The table below lists the density and volume per atom of 12 crystals that contain lead, as calculated with PET-OMat-S in UPET 0.3.1. Unlike the other columns, the mean atomic mass is not calculated but taken from the formula.

| crystal | density (g/cm³) | mean atomic mass (u) | volume per atom (Å³) |
|---|---|---|---|
| PbTiO3 (Amm2) | 7.7 | 60.6 | 13.05 |
| NbGaPb2O6 (P4/mmm) | 8.5 | 67.3 | 13.14 |
| ZrHfPb2O6 (P4mm) | 8.8 | 78.0 | 14.72 |
| CoSnPb (Ima2) | 10.7 | 128.3 | 19.97 |
| Au4GePbP4 (Amm2) | 9.4 | 119.2 | 20.95 |
| HfTiPb2S6 (Pmm2) | 5.4 | 83.3 | 25.58 |
| Pb3SeS2 (Immm) | 7.5 | 127.4 | 28.06 |
| SnPbCl4 (R-3m) | 4.5 | 78.0 | 28.75 |
| SnPb4Se5 (R-3m) | 7.5 | 134.2 | 29.58 |
| CdPbS2 (P3m1) | 5.2 | 95.9 | 30.83 |
| Ge3PbTe4 (R3m) | 6.2 | 116.9 | 31.21 |
| HgPbS2 (P3m1) | 6.2 | 118.0 | 31.42 |

The highest density is found for CoSnPb and the lowest for SnPbCl4. On the whole, the crystals with the higher density are those with the smaller volume per atom. Not every pair follows this pattern. For HgPbS2 the density is 6.2 g/cm³ and for SnPbCl4 it is 4.5 g/cm³, so HgPbS2 has the higher density, yet the volume per atom of HgPbS2, 31.42 Å³, is larger than the 28.75 Å³ of SnPbCl4. The mean atomic mass of HgPbS2 is 118.0 u, whereas that of SnPbCl4 is 78.0 u. This difference outweighs the larger volume per atom of HgPbS2 and makes it the denser crystal.